### Crystals of two elements and their mean nearest-neighbour distance and density

For 10 crystals of two elements, mean nearest-neighbour distance and density were calculated with Quantum ESPRESSO at the PBEsol level, and the results are collected below. The mean atomic mass is not a calculated result but follows from the formula.

```
crystal   structure  mean atomic mass (u)  mean nearest-neighbour distance (Å)  density (g/cm³)
AlF3      ReO3 type                    21                                 1.81              3.0
Ti3C2      P6_3/mmc                    34                                 2.08              4.6
AlCo             Cm                    43                                 2.42              6.1
BeSe       wurtzite                    44                                 2.22              4.3
Zr3N2           R3m                    60                                 2.25              7.1
GaCu3    Cu3Au type                    65                                 2.57              9.0
Zn3As2        Pn-3m                    69                                 2.53              5.8
Cu3Sn         Fm-3m                    77                                 2.62              9.2
Ta5Si3       I4/mcm                   124                                 2.55             13.2
PtIr          P-3m1                   194                                 2.69             22.0
```

Crystals with a higher mean atomic mass mostly have a larger mean nearest-neighbour distance as well, though not in every case. Against this trend, BeSe has a higher mean atomic mass than AlCo (44 u and 43 u), but its mean nearest-neighbour distance of 2.22 Å is smaller than the 2.42 Å of AlCo. Ranked by mean nearest-neighbour distance, PtIr stands at the top with 2.69 Å and AlF3 at the bottom with 1.81 Å.